For 9 crystals that contain iodine, the band gap and shortest interatomic distance were calculated with PBE+D3(BJ) using the unnamed code. The results are collected in the following table. The mean atomic mass listed in the table is not a result of the calculations but follows directly from the chemical formula.

```
crystal	band gap (eV)	shortest distance (Å)	mean atomic mass (u)
BeI2 (CdI2 type)	2.39	2.658	87.6
PbI2 (CdI2 type)	2.19	3.240	153.7
PbI2 (2H-MoS2 type)	1.99	3.261	153.7
GeI2 (CdI2 type)	1.91	2.999	108.8
LaI3 (Cmcm)	1.75	3.181	129.9
AgI (P6_3mc)	1.44	2.876	117.4
CrI3 (BiI3 type)	1.08	2.711	108.2
AgI (rock salt)	0.55	3.016	117.4
HgI2 (2H-MoS2 type)	0.34	3.073	151.5
```

Sorting the crystals by band gap does not bring out any consistent trend in the shortest interatomic distance.